# Table of densities of states near the Fermi level for crystals of space group R3m

For this report I calculated the densities of states near the Fermi level of 15 crystals of space group R3m with r2SCAN, using VASP, and the results are collected in the table. The crystal structures used here had already been relaxed with PBE. I did not calculate the mean atomic mass, since it can be worked out from the chemical formula alone.

```
crystal     mean atomic mass (u)  DOS within 0.2 eV of the Fermi level (states/eV per atom)
Mo3N2                      63.17                                                      0.529
SiSn2C                     69.38                                                      0.177
HfTi3WC5                   56.60                                                      0.204
Ti2Ta2NbC5                 61.06                                                      0.288
Ni3Ag3Sn2                  92.14                                                      0.517
MoSiC2                     37.01                                                      0.365
Ta4C3                     108.55                                                      0.203
Ga3CoN                     56.42                                                      0.648
GeSnC8                     28.74                                                      0.119
InBBi2                    135.90                                                      0.497
GePbBiP                   129.95                                                      0.359
ZnSnBi2                   150.51                                                      0.145
Rb2Ba3Sr3                 105.72                                                      1.453
TiWMoC2                    70.34                                                      0.650
Ge3N2                      49.18                                                      0.232
```

Of all the crystals in the table, Rb2Ba3Sr3 has the highest density of states near the Fermi level (1.453 states/eV per atom) and GeSnC8 the lowest (0.119 states/eV per atom). The density of states near the Fermi level and the mean atomic mass do not seem to be related in any clear way here. A similar density of states near the Fermi level does not mean a similar mean atomic mass here. HfTi3WC5 and Ta4C3 have densities of states near the Fermi level of 0.204 states/eV per atom and 0.203 states/eV per atom, but mean atomic masses of 56.60 u and 108.55 u.

I should point out that these calculations cannot tell whether every one of these crystals can be made. Some of them exist only on paper.